### Computed band gaps for crystals with the cubic perovskite structure

Calculated values of the band gaps are reported for 11 crystals with the cubic perovskite structure. Elk was used throughout, with PBE as the method. The atomic positions and cell parameters had been optimized with r2SCAN before these calculations were performed. No calculation is involved in the mean atomic mass, which is fixed by the formula of each compound.

| crystal | band gap (eV) | mean atomic mass (u) |
|---|---|---|
| KZnF3 | 3.880 | 32 |
| NaNbO3 | 1.704 | 33 |
| CaZrO3 | 3.340 | 36 |
| NaSbO3 | 0.000 | 39 |
| CsCaF3 | 7.150 | 46 |
| NaTaO3 | 2.386 | 50 |
| SrSnO3 | 1.366 | 51 |
| BaSnO3 | 0.804 | 61 |
| SnPbO3 | 1.403 | 75 |
| CsCaBr3 | 4.474 | 83 |
| CsPbCl3 | 2.084 | 89 |

Of all entries, CsCaF3 shows the largest band gap (7.150 eV) and NaSbO3 the smallest (0.000 eV). No clear relation between the mean atomic mass and the band gap is apparent in this table. The 3 crystals that contain calcium have a mean band gap of 4.988 eV, compared with 1.703 eV for the others.